A table of 8 films that contain oxygen is given below, with the electron affinity, ionisation energy and band gap of each. These quantities were computed with SCAN+rVV10, and VASP 6.6.1 was used for the calculations. For the relaxation of the crystal structures, which was done before these calculations, HSE06 had been used.

| crystal | crystal structure | film | electron affinity (eV) | ionisation energy (eV) | band gap (eV) |
|---|---|---|---|---|---|
| ZnGeO3(001) | Pnma | 10.0 Å | 5.457 | 7.35 | 1.888 |
| GeO2(101) | P4_12_12 | 12.3 Å | 5.096 | 8.81 | 3.718 |
| TaGaO4(001) | P2/c | 5.0 Å | 4.008 | 7.37 | 3.359 |
| CaSnO3(11-20) | R-3 | 11.0 Å | 3.711 | 6.56 | 2.847 |
| LaBiO4(001) | C2/c | 10.3 Å | 4.773 | 5.99 | 1.217 |
| Bi2SeO6(110) | Ccce | 5.3 Å | 3.291 | 6.68 | 3.385 |
| Sr2ScBiO6(11-20) | R-3 | 11.6 Å | 4.451 | 6.23 | 1.776 |
| Ca2PtO4(100) | Pbam | 11.4 Å | 3.774 | 4.42 | 0.648 |

It can be seen that ionisation energy and band gap mostly rise together: the crystals with a higher ionisation energy usually have a larger band gap. The trend does not hold everywhere. Compared with CaSnO3(11-20), ZnGeO3(001) has a higher ionisation energy (7.35 eV against 6.56 eV), but its band gap is smaller (1.888 eV against 2.847 eV). ZnGeO3(001) and TaGaO4(001) have nearly the same ionisation energy, 7.35 eV and 7.37 eV, but clearly different values of band gap: 1.888 eV for ZnGeO3(001) and 3.359 eV for TaGaO4(001). The largest band gap in the table is found for GeO2(101) (3.718 eV), and the smallest band gap for Ca2PtO4(100) (0.648 eV).